Results for crystals that contain tantalum: minimum direct gaps

We calculated the minimum direct gaps of 13 crystals that contain tantalum with PBEsol, using GPAW, and collected the results in this table. The crystal structures were relaxed with PBE before these calculations. Unlike the other columns, the mean atomic mass is simply worked out from each formula.

```
crystal             mean atomic mass (u)  minimum direct gap (eV)
Sr2TaInO6 (C2/m)                   56.70                     3.71
Li3TaTe4O12 (P1)                   45.21                     3.11
LiTaS3 (R3c)                       56.81                     0.89
Ca2TaBiO6 (Pmm2)                   56.61                     2.03
TaGaSn2O6 (P4/mmm)                 58.41                     1.48
Ba2LaTaO6 (Fm-3m)                  69.05                     3.40
K2TaNbO6 (P4mm)                    44.80                     2.34
Li2TaVO6 (R3)                      34.18                     2.49
Ta2O5 (I4/mmm)                     63.13                     1.56
TaAlPb2O6 (P4/mmm)                 71.83                     1.47
ScTaPb2O6 (Pmm2)                   73.63                     2.65
Li5TaSe5 (C2/m)                    55.50                     0.53
Y2ScTaO7 (Cmmm)                    46.88                     3.20
```

For this set, the minimum direct gap and the mean atomic mass look largely unrelated.